Calculated values of the Fermi velocity, density and density of states near the Fermi level are given below for 15 crystals of space group P4/mmm. They were obtained with SCAN, using VASP.

| crystal | mean Fermi velocity (×10⁵ m/s) | density (g/cm³) | DOS within 0.2 eV of the Fermi level (states/eV per atom) |
|---|---|---|---|
| ZrHfN2 | 10.663 | 10.6 | 0.3 |
| ScTa | 3.790 | 9.5 | 1.0 |
| TiRu2W | 4.954 | 12.5 | 0.6 |
| InSb | 11.086 | 6.9 | 0.5 |
| NaBi | 11.352 | 6.9 | 0.4 |
| TaRuC2 | 3.384 | 12.0 | 0.5 |
| Rh2WMo | 7.677 | 14.1 | 0.4 |
| TiIr2W | 4.973 | 17.6 | 0.7 |
| NbSeF2 | 4.639 | 4.2 | 0.5 |
| NaP | 11.381 | 2.6 | 0.3 |
| CoNiSi2 | 4.191 | 6.9 | 0.5 |
| TaWC2 | 8.723 | 15.2 | 0.4 |
| HfTiN2 | 7.742 | 10.0 | 0.4 |
| HfNbCN | 8.197 | 10.9 | 0.3 |
| TaCuIr2 | 5.266 | 18.7 | 0.2 |

Within this set of crystals, the Fermi velocity shows no evident dependence on the density.